Each row holds one of 7 gold-doped crystals. The columns give distance to the site's neighbours and density of states near the Fermi level. The values come from calculations with PBEsol in Quantum ESPRESSO.

```
crystal   crystal structure                                                             defect  mean distance to neighbours (Å)  DOS within 0.4 eV of the Fermi level (states/eV per atom)
TaRuWMo               F-43m                                         Au-doped, cell of 32 atoms                           2.7789                                                      0.758
Al2CuAg                P4mm                                         Au-doped, cell of 32 atoms                           2.7762                                                      0.394
PdPtSi                I-4m2  Au-doped, +3% biaxial strain in the (001) plane, cell of 24 atoms                           2.7309                                                      0.377
Pt2Si                I4/mmm                                         Au-doped, cell of 24 atoms                           2.7198                                                      0.256
Al4CuRh                I422                                         Au-doped, cell of 24 atoms                           2.6241                                                      0.390
SrCu2As2             I4/mmm                                         Au-doped, cell of 25 atoms                           2.6092                                                      0.351
Al8CdCu3               Cmmm                                         Au-doped, cell of 24 atoms                           2.5871                                                      0.268
```

Where the density of states near the Fermi level is higher, the distance to the site's neighbours is usually larger too. The tendency fails for Au-doped SrCu2As2 and Au-doped Pt2Si. The density of states near the Fermi level is 0.351 states/eV per atom for Au-doped SrCu2As2 and 0.256 states/eV per atom for Au-doped Pt2Si. The distance to the site's neighbours is 2.6092 Å for Au-doped SrCu2As2 and 2.7198 Å for Au-doped Pt2Si, so that of Au-doped SrCu2As2 is smaller. At 0.758 states/eV per atom, Au-doped TaRuWMo has the highest density of states near the Fermi level in the table. At the other end stands Au-doped Pt2Si, with 0.256 states/eV per atom.